### Results for crystals that contain oxygen: band gaps

Calculations with PBEsol in Elk give the band gaps listed below for 10 crystals that contain oxygen. The geometries used here come from a relaxation carried out beforehand with PBE. The column of mean atomic mass requires no calculation, as it is determined by the formula.

```
crystal                    band gap (eV)  mean atomic mass (u)
Mg3ZnO4 (Cmmm)                      3.11                 25.29
TiO2 (P4_2/nmc)                     2.48                 26.62
SrTiO3 (I4/mcm)                     1.85                 36.70
LaAlO3 (cubic perovskite)           3.39                 42.78
NaTaO3 (cubic perovskite)           2.22                 50.39
Na2HgO2 (I4/mmm)                    1.62                 55.71
AlBiO3 (R3m)                        2.45                 56.79
Ba2HfTiO6 (Fm-3m)                   2.37                 59.70
NaBiO2 (R-3m)                       0.91                 65.99
CeTeO (half-Heusler)                0.71                 94.57
```

On the whole, a larger band gap goes together with a lower mean atomic mass in this table. The tendency does not hold for every pair. For AlBiO3, the band gap is larger than for SrTiO3 (2.45 eV and 1.85 eV), but the mean atomic mass is higher (56.79 u and 36.70 u). The tendency is also not followed by LaAlO3 relative to TiO2. At 3.39 eV, the band gap of LaAlO3 is larger than that of TiO2 (2.48 eV), whereas the mean atomic mass of LaAlO3, at 42.78 u, is higher than that of TiO2, at 26.62 u. Although the band gap of TiO2 (2.48 eV) is close to that of AlBiO3 (2.45 eV), their mean atomic mass differs clearly: 26.62 u against 56.79 u. The largest band gap in the table belongs to LaAlO3, at 3.39 eV, and the smallest to CeTeO, at 0.71 eV.

It should be noted that PBEsol tends to give band gaps smaller than those measured.